Data memo: formation energy, mean nearest-neighbour distance and density of crystals that contain boron

Scope: 10 crystals that contain boron. Quantities: formation energy, mean nearest-neighbour distance and density. Method: PET-OMat-S, run in UPET.

```json
[
  {"crystal": "Al5B2N7", "structure": "R3m", "formation energy (eV/atom)": -1.1336, "mean nearest-neighbour distance (Å)": 1.7543, "density (g/cm³)": 3.23},
  {"crystal": "Al2GaBN4", "structure": "Ama2", "formation energy (eV/atom)": -0.9954, "mean nearest-neighbour distance (Å)": 1.7348, "density (g/cm³)": 4.12},
  {"crystal": "In3B5N8", "structure": "C2", "formation energy (eV/atom)": -0.3842, "mean nearest-neighbour distance (Å)": 1.5883, "density (g/cm³)": 4.71},
  {"crystal": "ZrAlB4", "structure": "Pmmm", "formation energy (eV/atom)": -0.4441, "mean nearest-neighbour distance (Å)": 1.9920, "density (g/cm³)": 4.72},
  {"crystal": "AlInB6Sb4P4", "structure": "Cm", "formation energy (eV/atom)": 0.1834, "mean nearest-neighbour distance (Å)": 2.0690, "density (g/cm³)": 4.83},
  {"crystal": "MnB2", "structure": "R-3m", "formation energy (eV/atom)": -0.3423, "mean nearest-neighbour distance (Å)": 1.8548, "density (g/cm³)": 5.54},
  {"crystal": "BaGa2B2", "structure": "I4/mmm", "formation energy (eV/atom)": 0.2786, "mean nearest-neighbour distance (Å)": 2.4609, "density (g/cm³)": 5.64},
  {"crystal": "Ga3In4BN8", "structure": "Pm", "formation energy (eV/atom)": -0.1177, "mean nearest-neighbour distance (Å)": 1.9181, "density (g/cm³)": 6.31},
  {"crystal": "FeNiB2", "structure": "I-4m2", "formation energy (eV/atom)": -0.3067, "mean nearest-neighbour distance (Å)": 1.9568, "density (g/cm³)": 7.09},
  {"crystal": "VFe7B4", "structure": "Cmm2", "formation energy (eV/atom)": -0.3397, "mean nearest-neighbour distance (Å)": 2.1506, "density (g/cm³)": 7.34}
]
```

- Crystals with a higher density mostly have a higher formation energy as well.
- One exception is VFe7B4 against AlInB6Sb4P4: VFe7B4 has the higher density (7.34 g/cm³ against 4.83 g/cm³), yet its formation energy is lower (-0.3397 eV/atom against 0.1834 eV/atom).
- The comparison of FeNiB2 with BaGa2B2 gives another exception. The values of density are 7.09 g/cm³ for FeNiB2 and 5.64 g/cm³ for BaGa2B2, and those of formation energy are -0.3067 eV/atom and 0.2786 eV/atom. The density of FeNiB2 is thus higher, while its formation energy is lower.
- With a density of 5.54 g/cm³ for MnB2 and 5.64 g/cm³ for BaGa2B2, the two are almost equal in density. Their formation energy, at -0.3423 eV/atom and 0.2786 eV/atom, is not.

The calculations do not address whether these crystals can all be made. Some have not been made.